Calculated with PBE in Quantum ESPRESSO, the maximum atomic spin moments of 9 crystals that contain platinum are set out below. All crystal structures were relaxed beforehand with PBEsol. The mean atomic mass requires no calculation, being determined by the formula.

| crystal | structure | max. spin moment of an atom (μB) | mean atomic mass (u) |
|---|---|---|---|
| MnFePd9Pt | P3m1 | 3.92 | 105.3 |
| FePd6Pt | P4/mmm | 3.32 | 111.2 |
| MnCoNi5Pt | Pmmm | 3.11 | 75.3 |
| Mn2Fe2Ni3Pt | Amm2 | 3.07 | 74.1 |
| Fe2Co3Pt3 | P4mm | 2.92 | 109.2 |
| Fe2CoPt | Cmcm | 2.72 | 91.4 |
| Mn2NiPt | Cmmm | 3.58 | 90.9 |
| MnFeNi9Pt | P3m1 | 3.24 | 69.5 |
| Co4PdPt2Ir | P2/m | 1.98 | 115.6 |

The values of maximum atomic spin moment span the interval between Co4PdPt2Ir, with 1.98 μB, and MnFePd9Pt, with 3.92 μB. Judged from this table, mean atomic mass and maximum atomic spin moment are not related in any obvious manner. Fe2CoPt and Mn2NiPt have nearly the same mean atomic mass (91.4 u and 90.9 u) but clearly different maximum atomic spin moments (2.72 μB and 3.58 μB). The 4 crystals that contain cobalt have a mean maximum atomic spin moment of 2.68 μB, against 3.43 μB for the rest.